Calculations with CHGNet 0.3.0+D3(BJ) in the chgnet package yield the distance to the site's neighbours and change in volume per atom for 9 silicon-doped crystals. These values make up the table.

```
crystal    crystal structure                      defect  mean distance to neighbours (Å)  change in volume (%)
Cu2ZnSnS4                I-4  Si-doped, cell of 40 atoms                             2.15                  -2.2
Ga3InSe3S               P3m1  Si-doped, cell of 32 atoms                             2.36                  -1.3
GaIn3As4               P-43m  Si-doped, cell of 32 atoms                             2.36                  -0.6
Ga3InS4                 P3m1  Si-doped, cell of 32 atoms                             2.26                  -0.6
GaInAs2                  R3m  Si-doped, cell of 28 atoms                             2.48                  -0.4
Ga4SeS3                 P3m1  Si-doped, cell of 32 atoms                             2.25                  -0.2
AlGaO3                   R32  Si-doped, cell of 40 atoms                             1.84                  -0.2
Al4In3As7                R3m  Si-doped, cell of 42 atoms                             2.44                   0.0
RbNa2BO3                Pmmn  Si-doped, cell of 28 atoms                             1.60                   4.2
```

The change in volume per atom is largest for Si-doped RbNa2BO3 (4.2 %). It is smallest for Si-doped Cu2ZnSnS4 (-2.2 %). Sorting the crystals by distance to the site's neighbours leaves their changes in volume per atom without a recognizable pattern. Averaged over the 4 crystals that contain sulfur, the change in volume per atom is -1.1 %. For the remaining crystals the mean is 0.6 %.